The table below lists the elastic constant C44 and mean nearest-neighbour distance of 10 crystals of space group P-3m1 that contain nitrogen, calculated with MACE-MPA-0 in MACE 0.3.16. Calculations of this kind do not establish whether all of these crystals can be synthesised, and some of them exist only on paper.

```
crystal     C44 (GPa)  mean nearest-neighbour distance (Å)
Ti3C2N          210.6                               2.1395
Hf3C2N          191.1                               2.2801
Zr3C2N          188.6                               2.3239
Zr2HfCN2        175.5                               2.2756
Hf3Nb2MoN6      143.0                               2.2297
AlIn2N3         104.8                               2.2411
Nb4CS2N         101.7                               2.2940
HfCrN2           55.7                               2.1829
Hf4W2BN          33.6                               2.4461
Ti2CN4            5.0                               1.6448
```

For the crystals considered here, the mean nearest-neighbour distance and the elastic constant C44 vary largely independently of each other.